I ran PBE calculations in CP2K for 12 crystals of two elements, and the table collects their Young's modulus and longitudinal speed of sound.

```
crystal	structure	Young's modulus (GPa)	longitudinal speed of sound (km/s)
NbTe4	P4/mcc	48.2	2.996
Li2Ag	P6/mmm	35.1	3.524
PtS	P4_2/mmc	94.9	4.234
SiSn	R-3m	90.3	4.876
ZrIr3	Cu3Au type	391.4	5.213
GaP	R-3m	119.3	5.849
CaH2	fluorite	77.2	7.050
WO3	P6/mmm	285.6	7.223
OsO3	ReO3 type	313.8	7.291
GaN	rock salt	335.2	7.404
CrSi2	P6_222	371.6	8.946
GeC7	P-43m	707.4	12.766
```

- I see a general tendency for a higher Young's modulus to go with a higher longitudinal speed of sound.
- ZrIr3 does not fit the trend. Compared with WO3, its Young's modulus is higher (391.4 GPa against 285.6 GPa), while its longitudinal speed of sound is lower (5.213 km/s against 7.223 km/s).
- Of all entries, GeC7 has the highest Young's modulus, at 707.4 GPa, and Li2Ag has the lowest, at 35.1 GPa.